Listed below are the lattice parameter b, density and lattice parameter c of 12 crystals of space group I2_12_12_1. All values are calculated, with PET-OMat-S+D3(BJ) as the method and UPET as the program.

```
crystal    b (Å)  density (g/cm³)    c (Å)
CdAsP     7.3178              5.2   8.2668
ScAgTeS   6.3184              4.7  11.9345
InAgTeS   6.3132              5.6  11.9759
GaAgTeS   6.2608              5.5  11.1760
AlGaBiSb  6.2597              5.8  12.4934
MgGeSbAs  6.2570              4.4  11.6101
InAgSeS   6.0729              5.4  11.5476
GaAgSeS   5.9639              5.2  10.6823
AlAgSeS   5.9177              4.6  10.5915
ZnCdSeS   5.7284              5.0  11.6291
MgZnSeS   5.6659              3.7  11.2390
ZnGeSeC   5.1176              5.7  10.6148
```

Among all entries, the density is highest for AlGaBiSb, with 5.8 g/cm³, and lowest for MgZnSeS, with 3.7 g/cm³. The data do not show any evident connection between the lattice parameter b and the density. InAgTeS and MgGeSbAs show that a similar lattice parameter b need not imply a similar density: their lattice parameters b are 6.3132 Å and 6.2570 Å, their densities 5.6 g/cm³ and 4.4 g/cm³. For the series AlAgSeS 4.6 g/cm³, GaAgSeS 5.2 g/cm³, InAgSeS 5.4 g/cm³, which changes one element down a group, the density grows at each step without interruption.